We begin with a table of 20 crystals that contain antimony. It shows the Debye temperature, bulk modulus and Young's modulus of each crystal, calculated in the unnamed code with PBEsol.

| crystal | structure | elastic Debye temperature (K) | bulk modulus (GPa) | Young's modulus (GPa) |
|---|---|---|---|---|
| Cs3K2AgSb2 | R-3m | 133.8 | 15.4 | 21 |
| Cs4Ca4SbAs2P | I4mm | 165.8 | 20.6 | 27 |
| AgSb2 | P2_1/c | 175.0 | 49.9 | 47 |
| BaNa4SrCd2Sb4 | Pm | 187.5 | 30.9 | 38 |
| AgSbS2 | R3m | 202.1 | 65.4 | 43 |
| AlGa2In2Sb5 | R3m | 224.9 | 47.4 | 62 |
| Ga2InSb3 | Imm2 | 229.9 | 48.1 | 67 |
| NaLuRhSb | F-43m | 279.2 | 96.6 | 121 |
| Al4GeSb2Te | I-42m | 289.0 | 53.5 | 73 |
| Al3Ga2InSb4P2 | C2 | 292.9 | 59.5 | 81 |
| Al4Sb3As | Amm2 | 300.1 | 57.1 | 79 |
| Al3Sb2As | Imm2 | 307.9 | 58.9 | 81 |
| Lu3YNi4Sb4 | P-43m | 326.4 | 106.0 | 165 |
| BaSrAgSbO6 | I-4 | 330.2 | 116.4 | 100 |
| Ga7Sb2As2P3 | R3m | 332.1 | 67.4 | 102 |
| AlGaSbP | I-4m2 | 338.4 | 66.0 | 94 |
| Al6SbAs4P | Cm | 370.0 | 70.6 | 95 |
| SrSb2O6 | P-31m | 402.1 | 97.0 | 122 |
| Zr3TiCo4Sb4 | P-43m | 408.1 | 151.0 | 213 |
| ScNiSb | half-Heusler | 410.9 | 115.4 | 182 |

The table suggests a connection between Young's modulus and Debye temperature. Crystals with a higher Young's modulus usually show a higher Debye temperature as well. The tendency does not hold for every pair. Compare NaLuRhSb and Al3Sb2As: NaLuRhSb has the higher Young's modulus (121 GPa against 81 GPa), while its Debye temperature is lower (279.2 K against 307.9 K). The same kind of deviation appears for Lu3YNi4Sb4 and Al6SbAs4P. The Young's modulus is higher for Lu3YNi4Sb4 (165 GPa) than for Al6SbAs4P (95 GPa), and yet Lu3YNi4Sb4 has the lower Debye temperature, 326.4 K compared with 370.0 K.